We look at 11 crystals of space group I4/mmm. Their Young's modulus and density were calculated with PET-OMat-S. The code was UPET.

```
crystal,Young's modulus (GPa),density (g/cm³)
Pd3Ru2Si10,34.0,5.617
TaW2N3,223.8,14.977
MnFe3Pt4,191.2,14.652
Ta4AlCo8Ag3,195.9,11.841
ZrPd7As2,104.3,9.682
Co2NiCu,190.7,8.995
MnFe2Pt5,211.4,16.191
NbW4,296.4,16.627
TaRe2,347.6,19.091
Ba2HfTe4,40.3,5.869
Sn5Te4S,53.7,6.008
```

TaRe2 has the highest density, at 19.091 g/cm³. Pd3Ru2Si10 has the lowest, at 5.617 g/cm³. Young's modulus and density tend to go together. Where the Young's modulus is higher, the density is usually higher too. The tendency does not hold for TaW2N3 and MnFe2Pt5. The Young's modulus is 223.8 GPa for TaW2N3 and 211.4 GPa for MnFe2Pt5. The density is 14.977 g/cm³ for TaW2N3 and 16.191 g/cm³ for MnFe2Pt5, so lower for TaW2N3. MnFe3Pt4 and Co2NiCu have nearly the same Young's modulus: 191.2 GPa and 190.7 GPa. Their density differs clearly: 14.652 g/cm³ against 8.995 g/cm³.